The table lists the change in volume per atom and distance to the site's neighbours of 10 point defects in crystals that contain molybdenum, calculated with PET-OMat-S+D3(BJ) in UPET 0.3.1.

| crystal | crystal structure | defect | change in volume (%) | mean distance to neighbours (Å) |
|---|---|---|---|---|
| Mo2TeS3 | Cm | P-doped, cell of 24 atoms | -2.2 | 2.4567 |
| Mo4Te3SeS4 | Cm | V-doped, cell of 24 atoms | -1.2 | 2.4129 |
| Mo2TeSe2S | P3m1 | 25% As | -0.9 | 2.5554 |
| WMo3Se4S4 | P3m1 | Cr-doped, cell of 36 atoms | -0.7 | 2.4306 |
| W3MoSe4S4 | P-6m2 | 8.33% P | -0.5 | 2.4378 |
| MoS2 | R3m | 5.56% As | -0.3 | 2.5597 |
| SrMoO4 | I4_1/a | K-doped, cell of 48 atoms | 1.1 | 2.7125 |
| W2Mo2Se7S | Cm | I-doped, cell of 24 atoms | 1.9 | 2.7185 |
| WMoTeSe3 | P3m1 | 25% In | 2.7 | 2.7242 |
| WMo3S8 | Imm2 | Bi-doped, cell of 24 atoms | 4.6 | 2.6588 |

The change in volume per atom ranges from -2.2 % for P-doped Mo2TeS3 to 4.6 % for Bi-doped WMo3S8. There is a positive tendency: where the change in volume per atom is larger, the distance to the site's neighbours is usually larger. The tendency does not hold for Cr-doped WMo3Se4S4 and P-doped Mo2TeS3. Although Cr-doped WMo3Se4S4 has a larger change in volume per atom (-0.7 % against -2.2 %), its distance to the site's neighbours is smaller (2.4306 Å against 2.4567 Å). Likewise, W3MoSe4S4 with 8.33% P has a larger change in volume per atom than Mo2TeSe2S with 25% As (-0.5 % and -0.9 %), while its distance to the site's neighbours of 2.4378 Å is smaller than the 2.5554 Å found for Mo2TeSe2S with 25% As. The 5 crystals that contain tungsten have a mean change in volume per atom of 1.6 %, against -0.7 % for the others.